## Calculated Debye temperature and Poisson's ratio of crystals of space group P4/mmm

Below are 18 crystals of space group P4/mmm with their Debye temperature and Poisson's ratio. The values come from SevenNet-0 calculations run in SevenNet. The mean atomic mass is given for reference. It is derived from the formula, not computed.

| crystal | elastic Debye temperature (K) | Poisson's ratio | mean atomic mass (u) |
|---|---|---|---|
| CdPd | 178 | 0.4192 | 109.4 |
| TaAl | 243 | 0.4105 | 104.0 |
| YVRu2 | 259 | 0.4094 | 85.5 |
| NbCo2Ru | 340 | 0.3844 | 78.0 |
| HfSnSO2 | 373 | 0.3032 | 72.3 |
| CrNi2Mo | 424 | 0.3703 | 66.3 |
| Zr3HfN4 | 493 | 0.3338 | 63.5 |
| Al2CoCuRu2 | 370 | 0.3830 | 63.1 |
| MgZnSe2 | 306 | 0.2956 | 61.9 |
| Cd2Co6CN | 406 | 0.3266 | 60.4 |
| SrSnSO2 | 428 | 0.2662 | 54.1 |
| NiSiGe | 267 | 0.4143 | 53.1 |
| WTeO6 | 600 | 0.2324 | 50.9 |
| K2TaNbO6 | 609 | 0.2476 | 44.8 |
| Cs2BaV4O12 | 243 | 0.3415 | 42.0 |
| ZrTi2NbN4 | 636 | 0.3239 | 42.0 |
| Ca2MgAsN | 429 | 0.2651 | 38.7 |
| BaNaTi2O6 | 569 | 0.2955 | 35.2 |

Crystals with a higher Debye temperature tend to have a lower Poisson's ratio. Not every crystal fits. CrNi2Mo has the higher Debye temperature (424 K, against 306 K for MgZnSe2) but the higher Poisson's ratio (0.3703, against 0.2956). Crystals that contain oxygen, 6 in all, average 0.2811 in Poisson's ratio, against 0.3613 for the rest. CdPd has the highest Poisson's ratio in the table, 0.4192. The lowest Poisson's ratio belongs to WTeO6, at 0.2324. HfSnSO2 and Al2CoCuRu2 have nearly the same Debye temperature, 373 K and 370 K, but clearly different Poisson's ratios: 0.3032 and 0.3830.